### Status of the substitution energy, change in volume per atom and density of states near the Fermi level calculations for hafnium-doped crystals

The table below lists the substitution energy, change in volume per atom and density of states near the Fermi level I have calculated so far for 13 hafnium-doped crystals, using PBEsol in VASP 6.6.1.

| crystal | crystal structure | defect | substitution energy (eV) | change in volume (%) | DOS within 0.4 eV of the Fermi level (states/eV per atom) |
|---|---|---|---|---|---|
| IrO2 | rutile | Hf-doped, cell of 24 atoms | -7.242 | 2.33 | 0.4 |
| TiSi | Cmmm | Hf-doped, cell of 32 atoms | 0.316 | 1.37 | 0.6 |
| ZnCu | R-3m | Hf-doped, +1.5% biaxial strain in the (111) plane, cell of 32 atoms | 0.619 | 1.30 | 0.3 |
| Ti2Cu | I4/mmm | Hf-doped, cell of 27 atoms | 0.068 | 1.22 | 0.8 |
| TiBe12 | I4/mmm | Hf-doped, cell of 52 atoms | -0.066 | 1.13 | 0.2 |
| TaNbCo4 | F-43m | Hf-doped, cell of 24 atoms | -0.434 | 0.76 | 1.4 |
| ScOs2 | P6_3/mmc | Hf-doped, cell of 36 atoms | -0.069 | 0.00 | 0.9 |
| ScN | rock salt | Hf-doped, cell of 32 atoms | -0.792 | -0.06 | 0.1 |
| Zr4AlPb | P-6m2 | Hf-doped, cell of 36 atoms | 0.281 | -0.13 | 0.8 |
| Zr5TiN6 | Pmmm | Hf-doped, cell of 24 atoms | -0.129 | -0.35 | 0.3 |
| YIr2 | cubic Laves | Hf-doped, cell of 24 atoms | 0.531 | -0.87 | 0.8 |
| LaB6 | Pm-3m | Hf-doped, cell of 28 atoms | 4.112 | -1.11 | 0.1 |
| CaNi2 | cubic Laves | Hf-doped, cell of 24 atoms | -0.767 | -1.36 | 0.8 |

In this table, the density of states near the Fermi level and the substitution energy show no clear connection. Each defect here is neutral, and its energy assumes that atoms are exchanged with the pure elements.